### Results on formation energy, volume per atom and band gap for crystals that contain rubidium

The table below lists formation energy, volume per atom and band gap for 8 crystals that contain rubidium, all calculated at the PBE level with the unnamed plane-wave code.

```
crystal     structure  formation energy (eV/atom)  volume per atom (Å³)  band gap (eV)
CsRbFe4As4       Cmmm                     -0.2741                 21.52            0.0
Rb2As3           Fmmm                     -0.4259                 37.23            0.4
RbKCu2O3         R-3m                     -0.7606                 25.44            0.0
Rb5NaSe3        P-62m                     -0.9259                 42.67            1.1
RbYMo2O6       P4/mmm                     -2.1395                 12.59            0.0
Rb2ClF         P4/mbm                     -2.2283                 29.00            4.4
RbTaO3           Amm2                     -2.5621                 13.73            2.5
RbScO2       P6_3/mmc                     -2.6496                 14.97            3.5
```

Looking across the table, band gap tends to fall as formation energy rises, although the trend is not strict. For Rb2As3 and RbYMo2O6, things go the other way: Rb2As3 leads in formation energy with -0.4259 eV/atom against -2.1395 eV/atom, but its band gap is larger, at 0.4 eV compared with 0.0 eV.